### Formation energy, density and mean nearest-neighbour distance of crystals of four elements: calculated values

For 16 crystals of four elements, I calculated the formation energy, density and mean nearest-neighbour distance with PBE in VASP. The results are in the table below. Unlike the other columns, the mean atomic mass is taken from the formula rather than from the calculations.

| crystal | formation energy (eV/atom) | mean atomic mass (u) | density (g/cm³) | mean nearest-neighbour distance (Å) |
|---|---|---|---|---|
| Zn4PtTe4Se (P4mm) | -0.0639 | 104.60 | 7.12 | 2.6925 |
| Zn6B2C3O3 (Pmm2) | -0.0678 | 35.57 | 4.95 | 1.7637 |
| CaLiAlSb2 (Pmmm) | -0.1116 | 63.50 | 3.14 | 2.8999 |
| Ag4Hg2BrCl5 (P3m1) | -0.3972 | 90.82 | 4.70 | 2.6624 |
| LaRe2SiC (Cmcm) | -0.4289 | 110.29 | 11.04 | 2.2476 |
| RbScFeN2 (P-4m2) | -0.4763 | 42.86 | 3.67 | 2.2893 |
| LuNi2B2C (I4/mmm) | -0.5104 | 54.33 | 8.50 | 1.8494 |
| HfTaNbC3 (P3m1) | -0.7859 | 81.40 | 11.61 | 2.2536 |
| YScGaN3 (C2/m) | -1.1260 | 40.93 | 5.55 | 2.1172 |
| Hf2Ti2VN5 (R-3m) | -1.5551 | 57.37 | 9.27 | 2.1639 |
| SiGe2SnO8 (Immm) | -1.8003 | 35.00 | 5.78 | 1.8637 |
| NaNb2AlO6 (P4/mmm) | -2.1948 | 33.18 | 4.32 | 2.1564 |
| HfV2MoO8 (Cmmm) | -2.4938 | 42.03 | 6.29 | 1.9804 |
| Sr3HfMoO7 (I4mm) | -2.8518 | 54.11 | 6.26 | 2.1725 |
| BaLiGaF6 (P-31m) | -2.8524 | 36.44 | 3.85 | 2.0509 |
| BaZr2SnO6 (Pmm2) | -2.8712 | 53.45 | 5.87 | 2.1722 |

There is a general tendency for the mean atomic mass to be higher where the mean nearest-neighbour distance is larger. For NaNb2AlO6 and LuNi2B2C the tendency is reversed. The mean nearest-neighbour distance is 2.1564 Å for NaNb2AlO6 and 1.8494 Å for LuNi2B2C, while the mean atomic mass is 33.18 u and 54.33 u, so that the mean atomic mass of NaNb2AlO6 is lower despite its larger mean nearest-neighbour distance. In the table, CaLiAlSb2 has the largest mean nearest-neighbour distance and Zn6B2C3O3 the smallest mean nearest-neighbour distance, with values of 2.8999 Å and 1.7637 Å respectively.